### The change in volume per atom, gap between filled and empty levels and distance to the site's neighbours of cadmium-doped crystals

The table covers 10 cadmium-doped crystals. Its columns give the change in volume per atom, gap between filled and empty levels and distance to the site's neighbours. Every value comes from a calculation with HSE06 in the unnamed plane-wave code.

| crystal | crystal structure | defect | change in volume (%) | gap between filled and empty levels (eV) | mean distance to neighbours (Å) |
|---|---|---|---|---|---|
| ZnCu2SiS4 | Pmn2_1 | Cd-doped, cell of 32 atoms | 1.593 | 2.561 | 2.527 |
| LiNbO3 | R3c | Cd-doped, cell of 40 atoms | 3.040 | 2.182 | 2.227 |
| ZnAg2SiO4 | Pc | Cd-doped, cell of 32 atoms | 2.214 | 2.083 | 2.154 |
| Li2O | antifluorite | Cd-doped, cell of 48 atoms | 6.030 | 1.165 | 2.284 |
| Zn3P2 | P4_2/nmc | Cd-doped, cell of 40 atoms | 1.296 | 1.142 | 2.598 |
| ZnCu2GeTe4 | I-4 | Cd-doped, cell of 32 atoms | 1.384 | 0.693 | 2.790 |
| In2Ag2Se3S | C2 | Cd-doped, cell of 32 atoms | -0.371 | 0.000 | 2.616 |
| AlAgTe2 | I-42d | Cd-doped, cell of 32 atoms | 1.012 | 0.000 | 2.806 |
| La3Au3Bi4 | I-43d | Cd-doped, cell of 40 atoms | 0.613 | 0.000 | 3.119 |
| Ga3InP4 | Amm2 | Cd-doped, cell of 32 atoms | -0.193 | 0.000 | 2.500 |

In most pairs of crystals, the one with the larger gap between filled and empty levels also has the larger change in volume per atom. Cd-doped ZnCu2SiS4 and Cd-doped Li2O break the tendency. With 2.561 eV, the gap between filled and empty levels of Cd-doped ZnCu2SiS4 is larger than the 1.165 eV of Cd-doped Li2O. Its change in volume per atom, 1.593 %, is smaller than the 6.030 % of Cd-doped Li2O. The mean gap between filled and empty levels is 1.810 eV for the 3 crystals that contain oxygen. It is 0.628 eV for the remaining ones.